Nitrogen vacancies in crystals that contain nitrogen and their density of states near the Fermi level and defect formation energy

For 13 nitrogen vacancies in crystals that contain nitrogen, this entry gives density of states near the Fermi level and defect formation energy as obtained from r2SCAN calculations in the unnamed plane-wave code.

```
crystal,crystal structure,defect,DOS within 0.4 eV of the Fermi level (states/eV per atom),defect formation energy (eV)
Ta2Nb3N5,P-6m2,"N vacancy (site 3 of 3), cell of 39 atoms",0.2,4.893
TaW2N3,P-6m2,"N vacancy (next to 6 W), cell of 23 atoms",0.3,-0.472
TaWN2,P-6m2,"N vacancy, cell of 35 atoms",0.3,1.454
TiNb3N4,P-6m2,"N vacancy (next to 3 Nb and 3 Ti), cell of 31 atoms",0.3,4.171
WMo7N8,Pmm2,"N vacancy (site 3 of 4), cell of 31 atoms",0.4,1.523
Zr2HfTi3N6,Cm,"N vacancy (next to 1 Hf, 3 Ti and 2 Zr), cell of 35 atoms",0.4,3.284
HfTi4N5,R-3m,"N vacancy (site 2 of 3), cell of 39 atoms",0.4,3.118
HfTi2N3,P-3m1,"N vacancy (next to 3 Hf and 3 Ti), cell of 23 atoms",0.4,3.351
W2MoN3,R32,"N vacancy, cell of 23 atoms",0.4,-0.028
Zr3InN2,P6_3/mmc,"N vacancy, cell of 35 atoms",0.5,3.799
VMoN2,P6_3/mmc,"N vacancy, cell of 31 atoms",0.5,2.585
TaNbCN,Pmm2,"N vacancy, cell of 31 atoms",0.5,3.652
HfTi7N4,Amm2,"N vacancy (site 1 of 3), cell of 23 atoms",0.6,4.601
```

- Of the crystals listed, the N vacancy in Ta2Nb3N5 has the highest defect formation energy, 4.893 eV, and the N vacancy in TaW2N3 the lowest, -0.472 eV.
- Across these crystals, defect formation energies and densities of states near the Fermi level vary without evident connection.
- Among the 4 crystals that contain tungsten, the defect formation energy averages 0.619 eV. The remaining crystals average 3.717 eV.

All defects here are neutral. Their energies refer to atoms exchanged with the pure elements.